**Crystals of space group R-3m: calculated density and volume per atom**

For 17 crystals of space group R-3m, the table reports density and volume per atom as obtained from calculations with LDA. These calculations were carried out in SIESTA. The mean atomic mass is not a calculated result. It follows directly from the chemical formula.

\begin{tabular}{lrrr}
\hline
crystal & density (g/cm³) & mean atomic mass (u) & volume per atom (Å³) \\
\hline
AlSiSe & 3.22 & 44.7 & 23.020 \\
MgMnO2 & 4.72 & 27.8 & 9.782 \\
MgSn & 5.15 & 71.5 & 23.073 \\
YAlN2 & 5.38 & 36.0 & 11.102 \\
Mg2GaNi3 & 6.25 & 49.1 & 13.039 \\
Ga2Te2Se & 6.60 & 94.7 & 23.850 \\
Y3InN4 & 6.67 & 54.7 & 13.607 \\
AlMo & 6.79 & 61.5 & 15.033 \\
CaHgO2 & 6.99 & 68.2 & 16.200 \\
InAgO2 & 7.37 & 63.7 & 14.353 \\
InAgSe2 & 7.37 & 95.2 & 21.433 \\
ZnBi2Te4 & 7.83 & 142.0 & 30.123 \\
PbBi6Se10 & 7.88 & 132.4 & 27.903 \\
Nb5CN4 & 8.40 & 53.3 & 10.532 \\
Pd3Pb2S2 & 9.63 & 114.0 & 19.651 \\
Hf2SiO & 11.46 & 100.3 & 14.528 \\
Nb2W3Mo3 & 13.56 & 128.1 & 15.687 \\
\hline
\end{tabular}

Nb2W3Mo3 shows the highest density in the table, with 13.56 g/cm³. AlSiSe lies at the other end, with 3.22 g/cm³. Where the density is higher, the mean atomic mass is usually higher as well. One exception concerns Nb5CN4 and Ga2Te2Se. Of the two, Nb5CN4 has the higher density, at 8.40 g/cm³ compared with 6.60 g/cm³. Its mean atomic mass of 53.3 u is nevertheless lower than the 94.7 u found for Ga2Te2Se. Ga2Te2Se is less dense than Nb5CN4 despite its heavier atoms. The explanation lies entirely in atomic volume. The volume per atom is 23.850 Å³ for Ga2Te2Se and 10.532 Å³ for Nb5CN4. A further exception is Y3InN4, which has a higher density than MgSn (6.67 g/cm³ against 5.15 g/cm³). Its mean atomic mass, however, is lower, at 54.7 u against 71.5 u. The atoms of MgSn are heavier, yet it is the less dense of the two. They take up more room, with a volume per atom of 23.073 Å³ against 13.607 Å³ for Y3InN4. This accounts for the difference, since density is mean atomic mass over volume per atom.